Using SevenNet 0.13.0 and SevenNet-l3i5, the shear modulus and elastic constant C44 were calculated for 12 crystals that contain titanium, as listed in the table below.

```
crystal                    shear modulus (GPa)  C44 (GPa)
BaTiSb2 (I4/mmm)                          16.3      16.87
Ti2Al3 (R-3m)                             12.2      16.92
Ti3InO6 (R3)                              46.0      39.76
Sr2Ti2O5 (P4/mmm)                         64.4      52.18
Ti2GaN (R3m)                              62.3      53.88
TiAl6Co6 (P6/mmm)                         70.9      58.24
TiAlWMo (F-43m)                           43.1      65.12
Ti3Al2Mo3C4 (P-3m1)                       79.3      78.40
TiCo6Si6 (P6/mmm)                         88.4      80.81
PbTiO3 (cubic perovskite)                 86.6      88.30
Ba2HfTiO6 (Fm-3m)                         95.2      97.31
TiNbN2 (P-6)                              99.2     111.10
```

In general, where the elastic constant C44 is higher, the shear modulus is higher too, with some exceptions. TiAlWMo and Sr2Ti2O5 go against this: TiAlWMo has an elastic constant C44 of 65.12 GPa and Sr2Ti2O5 one of 52.18 GPa, but the shear modulus is 43.1 GPa for TiAlWMo and 64.4 GPa for Sr2Ti2O5, so that of TiAlWMo is lower. Looking at the shear modulus, Ti2Al3 is at the low end of the table with 12.2 GPa and TiNbN2 at the high end with 99.2 GPa. Keep in mind that these calculations say nothing about whether each crystal can be made. Some are known only from calculations.